Minimum direct gaps across crystals that contain phosphorus

Calculations with TASK, run in VASP, supply the minimum direct gaps of the 15 crystals that contain phosphorus in the table. A prior relaxation with r2SCAN supplies the crystal structures for these calculations. The mean atomic mass does not come from the calculations but follows directly from the formula.

```
crystal	minimum direct gap (eV)	mean atomic mass (u)
In7As3P4 (R3m)	1.0	82.3
Ga3InAs2P2 (P3m1)	1.0	67.0
GaBPN (Pmc2_1)	1.1	31.4
MgGeP2 (P-4m2)	1.1	39.7
AlIn2SbP2 (P3m1)	1.2	73.4
Mg3Si2GeP6 (C2)	1.4	32.3
B7P2N5 (I-4m2)	1.4	14.8
B6Sb5P (P31m)	1.6	58.7
Al2InBiP2 (Cm)	1.6	73.3
Al2BP3 (I-4m2)	1.7	26.3
AlGa2InP4 (P3m1)	1.9	50.6
Al2InSbP2 (Cm)	2.0	58.7
GaInP2 (P-4m2)	2.1	61.6
AlIn2AsP2 (Cm)	2.1	65.6
Al2InAsP2 (Cm)	2.6	50.9
```

The mean atomic mass and the minimum direct gap show no clear relation in this table. With almost equal mean atomic mass (50.6 u for AlGa2InP4, 50.9 u for Al2InAsP2), the two crystals still reach quite different values of minimum direct gap, 1.9 eV and 2.6 eV. Averaged over the 7 crystals that contain aluminium, the minimum direct gap comes to 1.9 eV, compared with 1.3 eV for the rest. Down one group of the periodic table, with only one element changing, the minimum direct gap falls at each step: Al2InAsP2 2.6 eV, Al2InSbP2 2.0 eV, Al2InBiP2 1.6 eV.